**Crystals that contain oxygen: elastic constant C13 and Poisson's ratio**

What follows are the calculated elastic constant C13 and Poisson's ratio of 10 crystals that contain oxygen. The method was SevenNet-l3i5+D3(BJ), and the program was SevenNet.

```
crystal,structure,C13 (GPa),Poisson's ratio
Cs3RbO2,R-3m,9,0.36
MgSnO2,I4mm,25,0.35
Sr2Ca2BiSbO,I4mm,28,0.31
Na2InH4BrO4,P4/nmm,29,0.33
LiTaNbAgO6,R3,38,0.37
Li8GeO6,R-3,51,0.23
NaLiTa2O6,P4/mmm,73,0.28
Mg2TiSiO6,R3,96,0.29
Ca2TaAlO6,P4/mmm,102,0.26
Li2TaNbO6,R-3,103,0.26
```

The elastic constant C13 is highest for Li2TaNbO6 (103 GPa) and lowest for Cs3RbO2 (9 GPa). There is a clear tendency here. The Poisson's ratio is usually lower when the elastic constant C13 is higher. LiTaNbAgO6 and MgSnO2 go against this tendency. LiTaNbAgO6 has the higher elastic constant C13, 38 GPa against 25 GPa. Yet its Poisson's ratio is higher, 0.37 against 0.35. The tendency also breaks down for Mg2TiSiO6 and Li8GeO6. With 96 GPa, Mg2TiSiO6 has a higher elastic constant C13 than Li8GeO6, which has 51 GPa. Even so, the Poisson's ratio of Mg2TiSiO6 is higher, at 0.29 versus 0.23. Crystals that contain tantalum number 4 here. They have a mean elastic constant C13 of 79 GPa, while the others have one of 40 GPa.